Table of mean nearest-neighbour distance and density for crystals that contain nitrogen

Calculations with r2SCAN in the unnamed code gave the mean nearest-neighbour distance and density shown below for 10 crystals that contain nitrogen. Mean atomic mass is derived from the formula, not from the calculations.

```
crystal     structure  mean nearest-neighbour distance (Å)  density (g/cm³)  mean atomic mass (u)
Li2SeC2SN2         Pm                                1.495            1.682                    22
Ti2CN          P4/nmm                                2.104            5.158                    30
CaNiBN         P4/nmm                                1.832            4.403                    31
ZrAlCN            R3m                                2.190            5.452                    36
ZrTi2N2O         I4mm                                2.109            6.052                    38
Al2Ga3InN6       P3m1                                1.933            5.460                    38
Zr3MoN4          Cmmm                                2.242            7.644                    53
ScHfN2         P4/mmm                                2.249            9.146                    63
TaNb3N4          Pmm2                                2.221            9.874                    64
HfZnN2           P3m1                                2.028            9.369                    68
```

The extremes of mean nearest-neighbour distance are 2.249 Å for ScHfN2 and 1.495 Å for Li2SeC2SN2. Sorting by mean nearest-neighbour distance shows a tendency: a larger mean nearest-neighbour distance is usually paired with a higher density. ZrAlCN departs from the tendency relative to HfZnN2: a larger mean nearest-neighbour distance (2.190 Å against 2.028 Å) with a lower density (5.452 g/cm³ against 9.369 g/cm³).